## Crystals that contain sulfur: band gaps

For 11 crystals that contain sulfur we calculated the band gaps with rSCAN in GPAW 26.7.0, and the results are gathered in the table below. These calculations start from structures that had already been relaxed with r2SCAN+D3(BJ). The mean atomic mass is included for reference and is fixed by the formula, not by any calculation.

<table>
<tr><th>crystal</th><th>structure</th><th>band gap (eV)</th><th>mean atomic mass (u)</th></tr>
<tr><td>Pt5TeSe8S</td><td>P3m1</td><td>0.000</td><td>118</td></tr>
<tr><td>Hf3Se5S</td><td>P31m</td><td>0.891</td><td>107</td></tr>
<tr><td>TaNbTe2S2</td><td>P3m1</td><td>0.000</td><td>99</td></tr>
<tr><td>MoTeS</td><td>R3m</td><td>0.574</td><td>85</td></tr>
<tr><td>NbWSe2S2</td><td>P-6m2</td><td>0.000</td><td>83</td></tr>
<tr><td>Ga7InSe7S</td><td>P3m1</td><td>1.323</td><td>74</td></tr>
<tr><td>MoSeS</td><td>Cm</td><td>0.932</td><td>69</td></tr>
<tr><td>GaIn3S4</td><td>Cm</td><td>1.238</td><td>68</td></tr>
<tr><td>SnS2</td><td>Ibam</td><td>2.424</td><td>61</td></tr>
<tr><td>GaS</td><td>P6_3/mmc</td><td>1.937</td><td>51</td></tr>
<tr><td>SiS2</td><td>P4_2/nmc</td><td>1.907</td><td>31</td></tr>
</table>

The 3 crystals that contain tellurium have a mean band gap of 0.191 eV, while the others average 1.331 eV. The mean atomic mass and the band gap broadly move in opposite directions here, with a higher mean atomic mass typically paired with a smaller band gap. One exception to this is Hf3Se5S, which has a higher mean atomic mass than NbWSe2S2 (107 u against 83 u), yet its band gap of 0.891 eV is larger than the 0.000 eV of NbWSe2S2. The same happens with SnS2 and SiS2: although the mean atomic mass of SnS2 is higher (61 u compared with 31 u), the band gap of SnS2 is larger, at 2.424 eV against 1.907 eV for SiS2.